The transverse speed of sound, formation energy, elastic constant C44 and shear modulus of crystals with the rock-salt structure that contain tellurium

Below are calculated values of the transverse speed of sound, formation energy, elastic constant C44 and shear modulus for 9 crystals with the rock-salt structure that contain tellurium. The method is PET-OMat-S, and the program is UPET.

| crystal | transverse speed of sound (km/s) | formation energy (eV/atom) | C44 (GPa) | shear modulus (GPa) |
|---|---|---|---|---|
| HgTe | 1.4 | 0.0029 | 16 | 18.8 |
| GeTe | 2.2 | −0.0801 | 16 | 28.9 |
| ZnTe | 2.0 | −0.1777 | 23 | 27.1 |
| CdTe | 1.7 | −0.2857 | 16 | 20.3 |
| SnTe | 1.8 | −0.2983 | 11 | 21.1 |
| PbTe | 1.5 | −0.4122 | 10 | 17.7 |
| MgTe | 2.6 | −0.8172 | 30 | 31.8 |
| CaTe | 2.4 | −1.6550 | 18 | 23.5 |
| SrTe | 2.1 | −1.7522 | 15 | 20.2 |

The elastic constant C44 of MgTe is 30 GPa, the highest in the table. The elastic constant C44 of PbTe is 10 GPa, the lowest. The table shows a link between the two properties. A higher elastic constant C44 mostly comes with a higher shear modulus. HgTe and SnTe go against this tendency. The elastic constant C44 of HgTe is higher, 16 GPa against 11 GPa. Yet its shear modulus is lower, 18.8 GPa against 21.1 GPa. Along MgTe 30 GPa, CaTe 18 GPa, SrTe 15 GPa, one element is replaced by the next one down its group. Each step lowers the elastic constant C44.